Sheets that contain sulfur and their calculated minimum direct gap, ionisation energy and electron affinity

Listed below are the minimum direct gap, ionisation energy and electron affinity of 15 sheets that contain sulfur, as calculated using PBE and the CP2K code. All structures used here were relaxed beforehand with PBEsol.

| crystal | minimum direct gap (eV) | ionisation energy (eV) | electron affinity (eV) |
|---|---|---|---|
| Li3AlGa2S6 | 2.779 | 7.0 | 4.23 |
| Li3ScGa2S6 | 2.555 | 6.9 | 4.52 |
| Li3Ga2InS6 | 2.475 | 6.9 | 4.46 |
| Zr2Se3S | 0.984 | 6.4 | 5.53 |
| In4Se5S | 0.516 | 6.2 | 5.73 |
| Pt3SnS8 | 1.780 | 6.2 | 4.79 |
| Bi4Se5S | 1.292 | 6.0 | 5.10 |
| Hf3SnSe7S | 0.900 | 5.8 | 5.61 |
| WMoS4 | 1.831 | 5.8 | 4.00 |
| ZrHf3Se7S | 0.524 | 5.6 | 5.14 |
| Sb4Se5S | 0.886 | 5.4 | 4.88 |
| As4Se5S | 1.123 | 5.3 | 4.58 |
| NbSeSBr2 | 1.488 | 5.3 | 3.78 |
| NbSeSCl2 | 1.464 | 5.2 | 3.75 |
| NbSeSI2 | 1.463 | 5.0 | 3.65 |

Among the crystals considered, In4Se5S has the largest electron affinity (5.73 eV) and NbSeSI2 the smallest (3.65 eV). The data indicate an inverse tendency: where the minimum direct gap is larger, the electron affinity is mostly smaller. One departure from the trend involves Li3ScGa2S6 and NbSeSI2: Li3ScGa2S6 has the larger minimum direct gap of the two (2.555 eV versus 1.463 eV) but the larger electron affinity (4.52 eV versus 3.65 eV). The trend is also broken by Li3Ga2InS6 relative to NbSeSCl2: despite a larger minimum direct gap (2.475 eV versus 1.464 eV), Li3Ga2InS6 shows an electron affinity of 4.46 eV, which is larger than the 3.75 eV of NbSeSCl2. Those 3 crystals that contain niobium show a mean electron affinity of 3.73 eV, whereas the others show 4.88 eV.